For 6 crystals with the cubic Laves structure that contain aluminium, we calculated the lattice parameter a and Young's modulus with MACE-MPA-0 in MACE 0.3.16, and the results are gathered in the table below.

<table>
<tr><th>crystal</th><th>a (Å)</th><th>Young's modulus (GPa)</th></tr>
<tr><td>ScAl2</td><td>7.60</td><td>168</td></tr>
<tr><td>ErAl2</td><td>7.83</td><td>142</td></tr>
<tr><td>YAl2</td><td>7.88</td><td>131</td></tr>
<tr><td>CaAl2</td><td>7.98</td><td>99</td></tr>
<tr><td>SrAl2</td><td>8.27</td><td>84</td></tr>
<tr><td>BaAl2</td><td>8.53</td><td>70</td></tr>
</table>

The lattice parameter a ranges from 7.60 Å for ScAl2 up to 8.53 Å for BaAl2. The two orders are mirror images: read the list sorted by Young's modulus backwards and we have the list sorted by lattice parameter a. Consider CaAl2 7.98 Å, SrAl2 8.27 Å, BaAl2 8.53 Å. Here a single element is replaced by the one below it in the same group, and each time the lattice parameter a increases.